The table lists the formation energy, volume per atom and Fermi velocity of 10 crystals of space group R-3m that contain germanium. All values were calculated with r2SCAN in the unnamed code.

```
crystal  formation energy (eV/atom)  volume per atom (Å³)  mean Fermi velocity (×10⁵ m/s)
Sc2GeS                        -1.55                19.476                             5.2
Sc2GeSe                       -1.44                20.902                             5.6
MoGeO2                        -1.28                11.765                             6.5
ZrTiGe2                       -0.70                18.864                             4.3
ZrTaGe2                       -0.42                19.065                             4.7
TiGe                          -0.28                16.169                             3.9
TiTaGe2                       -0.27                17.549                             4.3
LaCo2Ge                       -0.25                17.842                             2.8
ZrMoGe2                       -0.20                18.400                             3.2
W2GeC                          0.22                13.465                             4.6
```

- The Fermi velocity is highest for MoGeO2, at 6.5 ×10⁵ m/s, and lowest for LaCo2Ge, at 2.8 ×10⁵ m/s.
- The Fermi velocity largely runs against the formation energy. Crystals with a higher formation energy mostly show a lower Fermi velocity.
- W2GeC and TiGe go against this trend. The formation energy of W2GeC is higher (0.22 eV/atom against -0.28 eV/atom). Yet its Fermi velocity is higher: 4.6 ×10⁵ m/s against 3.9 ×10⁵ m/s.